Computed values for films that contain scandium: ionisation energy and band gap

The table lists the ionisation energy and band gap of 17 films that contain scandium, calculated with LDA in CP2K. These calculations use structures that had already been relaxed with r2SCAN.

```
crystal            crystal structure    film  ionisation energy (eV)  band gap (eV)
ScGaO3(001)                     Pnma   7.5 Å                    6.92           2.77
ScInO3(0001)                     R-3  19.1 Å                    6.56           2.86
ScAl2InN4(11-20)                P3m1   6.6 Å                    5.16           1.58
Sc2GeTe4(100)                  I-4m2   8.8 Å                    5.10           0.57
ScGaCu2O4(11-20)               P-3m1   6.2 Å                    4.90           0.99
ScTlS2(11-20)               P6_3/mmc   9.3 Å                    4.56           1.30
Sc4InN5(010)                    Immm   9.0 Å                    4.29           0.66
ScOF(010)                     P2_1/c   5.1 Å                    4.17           2.81
YSc2InN4(100)                 I4/mmm   7.0 Å                    4.11           0.96
ScGa3C3(11-20)                 P-6m2   6.9 Å                    3.96           0.30
YScInN3(110)                    I4mm   4.7 Å                    3.95           0.58
ScAlN2(110)                   P4/mmm   6.4 Å                    3.87           1.26
YSc4N5(100)                     I4/m  10.8 Å                    3.86           0.25
Sc5GaN6(010)                    C2/m  14.1 Å                    3.80           0.46
Sc4AlInN6(010)                  C2/m  14.0 Å                    3.79           0.55
Sc3AlN4(010)                    C2/m   7.7 Å                    3.77           0.55
Cs2ScCoBr6(10-10)              P-3m1  13.1 Å                    3.25           0.63
```

There is a general trend in the table. When the ionisation energy is higher, the band gap is in most cases larger as well. Not every pair follows the tendency. Sc2GeTe4(100) has the higher ionisation energy (5.10 eV, compared with 3.87 eV for ScAlN2(110)), yet its band gap is smaller (0.57 eV, compared with 1.26 eV). Of the crystals in the table, ScInO3(0001) has the largest band gap (2.86 eV) and YSc4N5(100) has the smallest band gap (0.25 eV). ScOF(010) and YSc2InN4(100) almost share an ionisation energy (4.17 eV, 4.11 eV), while their band gap values, 2.81 eV and 0.96 eV, lie clearly apart.